# Crystals that contain tin: density and minimum direct gap

For 9 crystals that contain tin, density and minimum direct gap were calculated with PBEsol using GPAW. The results are listed below.

```
crystal     structure  density (g/cm³)  minimum direct gap (eV)
Mg2HfSnO6          R3              6.4                    3.508
SrAl2SnO6       I-42m              5.7                    0.963
CsSnI2Cl         Pmmm              4.4                    1.595
SnSiO4           Imm2              2.8                    2.812
Mg2GeSnO6          Cm              4.7                    0.601
Ca3Nb2SnO9      P-3m1              4.4                    1.640
Ge3Sn3N8          P-6              5.7                    0.763
Cs2SnPbI6        P4/m              4.9                    0.714
Si5Sn3          P-43m              4.1                    0.538
```

Across these crystals, density and minimum direct gap vary without a clear connection. Mean minimum direct gap is 1.905 eV for the 5 crystals that contain oxygen and 0.902 eV for the rest.